Table of films with (010) faces with their computed electron affinity and ionisation energy

Let's start with the table. It holds the electron affinity and ionisation energy of 7 films with (010) faces, all computed with HSE03 in VASP. Before any of this, the structures had already been relaxed with PBEsol.

```
crystal          crystal structure    film  electron affinity (eV)  ionisation energy (eV)
Na2SO4(010)                   Fddd   9.8 Å                     1.9                   7.720
YScInN3(010)                  Imm2   9.4 Å                     2.1                   4.314
AlH3(010)                     Pnnm  11.0 Å                     3.1                   6.824
Ge2TeS(010)                     Cm   9.9 Å                     4.1                   4.925
Ge2SnTe2Se(010)                 Cm   8.4 Å                     4.1                   4.663
SnS(010)                      Pnma   6.0 Å                     4.2                   5.111
GeSnO4(010)                 P2_1/c   4.6 Å                     5.9                   9.216
```

The ionisation energy spans from 4.314 eV for YScInN3(010) up to 9.216 eV for GeSnO4(010). If you look for a relation between the electron affinity and the ionisation energy here, you won't find a clear one.